## Band gap, electron affinity, surface energy and ionisation energy across films with (001) faces

Here are 10 films with (001) faces with their band gap, electron affinity, surface energy and ionisation energy. These values come from PBEsol calculations run in VASP.

```
crystal       crystal structure    film  band gap (eV)  electron affinity (eV)  surface energy (J/m²)  ionisation energy (eV)
NaReO4(001)              I4_1/a   8.7 Å          3.501                    4.55                  0.188                   8.047
LuAgSe2(001)         P2_12_12_1   6.7 Å          2.035                    4.05                  0.464                   6.080
SnTe2(001)                 Pa-3  14.9 Å          0.206                    4.00                  0.146                   4.203
ThS2(001)                  Pnma  17.1 Å          1.245                    3.81                  0.731                   5.052
ZrSiO4(001)              I4_1/a   7.8 Å          4.179                    3.27                  1.089                   7.453
HfSO(001)                 P2_13   5.7 Å          2.586                    3.16                  1.383                   5.743
SrWO4(001)               I4_1/a   8.9 Å          4.433                    2.82                  0.470                   7.253
HfO2(001)                rutile   9.6 Å          3.980                    2.07                  1.891                   6.048
KHgS(001)                  C2/m  14.2 Å          1.081                    1.97                  0.174                   3.053
CsCl(001)             rock salt  13.8 Å          4.724                    1.09                  0.097                   5.818
```

The ionisation energy ranges from 3.053 eV for KHgS(001) up to 8.047 eV for NaReO4(001). Looking down the columns, crystals with a larger band gap usually also show a higher ionisation energy.

Compare CsCl(001) with NaReO4(001). Although CsCl(001) has the larger band gap, 4.724 eV against 3.501 eV, its ionisation energy of 5.818 eV is lower than that of NaReO4(001), 8.047 eV. Splitting the table helps here: 5 crystals contain oxygen, with a mean ionisation energy of 6.909 eV, while the others average 4.841 eV.